Table of surface energy and electron affinity for films with (001) faces

The table lists 7 films with (001) faces. For each, it gives the surface energy and electron affinity. The values were calculated with PBE in Quantum ESPRESSO 7.5.

| crystal | crystal structure | film | surface energy (J/m²) | electron affinity (eV) |
|---|---|---|---|---|
| AgReO4(001) | I4_1/a | 14.5 Å | 0.16 | 5.0 |
| SnF2(001) | P4_12_12 | 6.4 Å | 0.32 | 2.7 |
| Sc2AlN3(001) | I4/mmm | 6.5 Å | 0.91 | 2.2 |
| LuScO3(001) | C2/m | 17.6 Å | 0.93 | 2.3 |
| LaLuO3(001) | Pnma | 11.6 Å | 1.11 | 1.9 |
| LuTaO4(001) | P2/c | 5.2 Å | 1.18 | 3.4 |
| GeO2(001) | rutile | 8.7 Å | 1.89 | 6.6 |

The electron affinity ranged from 1.9 eV for LaLuO3(001) to 6.6 eV for GeO2(001). No clear pattern connected electron affinity with surface energy among these crystals. Among the crystals that contain lutetium, 3 in all, the electron affinity averaged 2.5 eV. The remaining crystals averaged 4.1 eV.